Calculations with PBEsol in the unnamed plane-wave code were carried out for 11 films with (100) faces. The table gives the resulting band gap, mean nearest-neighbour distance and electron affinity.

```
crystal            crystal structure                   film  band gap (eV)  mean nearest-neighbour distance (Å)  electron affinity (eV)
TiCrO4(100)                   Pmn2_1                  5.8 Å            0.2                                1.764                    5.28
Si2GeC(100)                   Pmn2_1                  8.5 Å            0.3                                1.991                    4.50
AlGaAg2As2I2(100)                 C2                  9.2 Å            0.6                                2.495                    4.28
CdHgS2(100)                   Pna2_1                  3.6 Å            1.4                                2.443                    4.14
Ga5Sb3AsN(100)                     –  8 Å, N at the surface            0.7                                2.309                    3.99
ThSbTe(100)                   P4/nmm                  8.8 Å            0.3                                3.114                    3.95
ZnAlNO(100)                   Pca2_1                  8.2 Å            1.8                                1.818                    3.85
YTaO4(100)                      P2_1                  5.1 Å            3.0                                1.965                    3.78
AlIn4As3P2(100)                I-4m2                  4.2 Å            1.6                                2.484                    3.66
Sr2TaGaO6(100)                  I4/m                  8.3 Å            3.1                                2.019                    2.81
SrO2(100)                       Cmcm                 10.3 Å            2.5                                1.806                    1.52
```

The largest electron affinity in the table belongs to TiCrO4(100) (5.28 eV), the smallest to SrO2(100) (1.52 eV). Crystals with a larger electron affinity tend to have a smaller band gap, although the relation is not strict. Not every pair follows the trend, however. CdHgS2(100) has a larger electron affinity than ThSbTe(100), with 4.14 eV compared with 3.95 eV, but its band gap of 1.4 eV is larger than the 0.3 eV of ThSbTe(100). ZnAlNO(100) and YTaO4(100) have nearly the same electron affinity (3.85 eV and 3.78 eV), yet their band gaps differ clearly, at 1.8 eV and 3.0 eV.